**Summary of density of states near the Fermi level and work function for films with (10-10) faces**

This memo reports the density of states near the Fermi level and work function of 13 films with (10-10) faces. All values were calculated with PBE using GPAW. The crystal structures used here had previously been relaxed with PBEsol.

```
crystal,crystal structure,film,DOS within 0.2 eV of the Fermi level (states/eV per atom),work function (eV)
Zr(10-10),hcp,11.0 Å,1.362,3.8
AuPt(10-10),R-3m,5.7 Å,1.001,5.4
VSe(10-10),NiAs type,6.3 Å,0.966,4.5
Sc2In(10-10),–,"9 Å, Sc at the surface",0.940,3.7
CoCu(10-10),P-3m1,4.3 Å,0.830,3.9
CoTe(10-10),NiAs type,13.3 Å,0.800,4.3
MoC(10-10),NiAs type,5.0 Å,0.729,4.5
TiMoN2(10-10),–,"7 Å, N at the surface",0.578,4.2
Ti2NCl(10-10),P-3m1,10.5 Å,0.544,3.8
Hf2TiC3(10-10),P-3m1,8.3 Å,0.542,3.6
In3Ni2(10-10),P-3m1,11.3 Å,0.497,4.4
Ti3Mo3C2N4(10-10),–,"7 Å, C at the surface",0.482,4.4
Al7Ga2Pt6(10-10),–,"11 Å, Ga at the surface",0.322,4.7
```

The work function ranges from 3.6 eV for Hf2TiC3(10-10) to 5.4 eV for AuPt(10-10). The density of states near the Fermi level and the work function of these crystals do not appear to be related in any clear way.